**Calculated maximum gap near the Fermi level and defect formation energy for point defects in crystals that contain boron**

All values in the table come from PBEsol calculations in Quantum ESPRESSO, and they cover the maximum gap near the Fermi level and defect formation energy of 13 point defects in crystals that contain boron.

```
crystal    crystal structure                                                                      defect  max. gap near the Fermi level (eV)  defect formation energy (eV)
B5As2P3                  R3m                                           Li interstitial, cell of 41 atoms                                0.91                           1.4
Al5BN6                    R3                                  Al vacancy (site 2 of 3), cell of 47 atoms                                3.38                           8.3
GaBN2                   P3m1                                          B-on-Ga antisite, cell of 36 atoms                                3.39                          -1.8
BaAl2B2O7                R32                                   O vacancy (2-fold site), cell of 47 atoms                                3.50                           5.5
Sr2MgB2S6               C2/m                                   S vacancy (3-fold site), cell of 32 atoms                                1.32                           3.5
Al2GaB3N6                 Cm                          N vacancy (next to 2 Al and 2 B), cell of 35 atoms                                1.51                           4.1
AlBN2                   P3m1       B vacancy, −1.6% biaxial strain in the (0001) plane, cell of 35 atoms                                3.52                           7.0
GaBO3                   R-3c                                          B-on-Ga antisite, cell of 40 atoms                                3.76                           2.0
BAsO4                    I-4                                          B-on-As antisite, cell of 30 atoms                                3.46                           0.5
Al3Ga2BN6               P31m                                            O interstitial, cell of 37 atoms                                2.82                           1.3
NbBO4               I4_1/amd                                            O interstitial, cell of 37 atoms                                2.62                           3.1
B3PN2                     Cm                             P-on-N antisite (site 4 of 4), cell of 36 atoms                                0.67                           3.1
Al3BN4                 P-42m  Al interstitial, +2.4% biaxial strain in the (001) plane, cell of 33 atoms                                1.53                           4.3
```

Of all the crystals here, the B-on-Ga antisite in GaBO3 has the largest maximum gap near the Fermi level (3.76 eV) and the P-on-N antisite in B3PN2 the smallest (0.67 eV). As far as this table goes, knowing the maximum gap near the Fermi level tells you little about the defect formation energy. A mean maximum gap near the Fermi level of 3.33 eV holds for the 4 crystals that contain oxygen, compared with 2.12 eV for the others.